Results for films with (001) faces: ionisation energy, electron affinity and surface energy

Calculations with PBEsol in GPAW provided the ionisation energy, electron affinity and surface energy of 11 films with (001) faces, which are listed in the table below.

| crystal | crystal structure | film | ionisation energy (eV) | electron affinity (eV) | surface energy (J/m²) |
|---|---|---|---|---|---|
| HfTiO4(001) | P2_1 | 10.2 Å | 4.2 | 1.7 | 2.8 |
| CoSbS(001) | Pbca | 11.5 Å | 4.5 | 4.5 | 1.1 |
| CaMgSi(001) | Pnma | 16.5 Å | 2.6 | 2.5 | 1.0 |
| AlH3(001) | Pnnm | 8.6 Å | 5.7 | 3.6 | 0.9 |
| Ca3AsN(001) | Pnma | 10.0 Å | 2.1 | 1.6 | 0.9 |
| RbBSe3(001) | P2_1/c | 11.9 Å | 4.7 | 3.1 | 0.3 |
| BaO2(001) | I4/mmm | 16.9 Å | 4.4 | 2.3 | 0.3 |
| PbSe(001) | rock salt | 18.5 Å | 4.4 | 3.8 | 0.2 |
| NaH(001) | rock salt | 14.3 Å | 4.1 | 0.9 | 0.2 |
| SnF2(001) | P4_12_12 | 10.2 Å | 5.5 | 2.7 | 0.2 |
| RbH(001) | rock salt | 11.9 Å | 3.5 | 0.7 | 0.1 |

Among these crystals, AlH3(001) has the highest ionisation energy, at 5.7 eV, and Ca3AsN(001) the lowest, at 2.1 eV. The electron affinity and the ionisation energy tend to rise together: where the electron affinity is larger, the ionisation energy is mostly higher too. PbSe(001) and SnF2(001) run against this tendency. PbSe(001) has the larger electron affinity of the two (3.8 eV and 2.7 eV), while its ionisation energy is lower (4.4 eV and 5.5 eV).